Below are the Debye temperature, density of states near the Fermi level and Poisson's ratio of 12 crystals that contain sulfur. Every value was computed with PBEsol using the unnamed code.

| crystal | structure | elastic Debye temperature (K) | DOS within 0.2 eV of the Fermi level (states/eV per atom) | Poisson's ratio |
|---|---|---|---|---|
| ScS | rock salt | 509 | 0.50 | 0.2754 |
| Sc3S2 | R-3m | 461 | 0.96 | 0.2717 |
| Sc2Ni3S2 | R-3m | 417 | 0.45 | 0.2980 |
| Cu2PS4 | I-42m | 268 | 0.86 | 0.3434 |
| La3Sb2S | P-3m1 | 251 | 0.37 | 0.2712 |
| CuS | zinc blende | 247 | 0.78 | 0.4208 |
| Cu2HgGeTeSeS2 | Cm | 232 | 0.06 | 0.3405 |
| ZnCu2PbSe2S2 | Fmm2 | 230 | 0.31 | 0.3537 |
| MgCu3Se2S2 | P3m1 | 225 | 0.60 | 0.4078 |
| CdCu2PbTeS3 | Cm | 205 | 0.30 | 0.3666 |
| Sm2TeS2 | P-3m1 | 201 | 3.07 | 0.3286 |
| InS | rock salt | 196 | 0.49 | 0.3981 |

The table shows no clear relationship between the Debye temperature and the density of states near the Fermi level. CdCu2PbTeS3 and Sm2TeS2 have almost the same Debye temperature (205 K and 201 K), but their density of states near the Fermi level differs clearly: 0.30 states/eV per atom against 3.07 states/eV per atom. In this set, Cu2HgGeTeSeS2 has the lowest density of states near the Fermi level, at 0.06 states/eV per atom, and Sm2TeS2 the highest density of states near the Fermi level, at 3.07 states/eV per atom.